Using GPAW at the r2SCAN level, the mean nearest-neighbour distance and density were computed for 8 crystals that contain nitrogen, and the table below reports them. No calculation is needed for the mean atomic mass, since it follows from the formula alone.

| crystal | structure | mean nearest-neighbour distance (Å) | density (g/cm³) | mean atomic mass (u) |
|---|---|---|---|---|
| Hf2N | rutile | 2.23 | 13.31 | 124 |
| TaN | NiAs type | 2.21 | 15.25 | 97 |
| In2AsN | Pmn2_1 | 2.29 | 6.29 | 80 |
| HfTiCN | R3m | 2.21 | 9.51 | 63 |
| Zr3HfC2N2 | Cmmm | 2.30 | 8.43 | 63 |
| TiTaNb2N4 | P3m1 | 2.20 | 9.25 | 59 |
| GaAlN2 | R3m | 1.91 | 4.67 | 31 |
| YAl3N4 | P3m1 | 1.93 | 3.86 | 28 |

Looking at the mean nearest-neighbour distance column, Zr3HfC2N2 stands at the top with 2.30 Å, whereas GaAlN2, at 1.91 Å, has the smallest mean nearest-neighbour distance of the table. Comparing the columns shows that a larger mean nearest-neighbour distance mostly accompanies a higher mean atomic mass, even if the pattern has exceptions. A counterexample appears with TaN and Zr3HfC2N2: with 97 u against 63 u, TaN has the higher mean atomic mass, and still its mean nearest-neighbour distance is smaller, at 2.21 Å compared with 2.30 Å.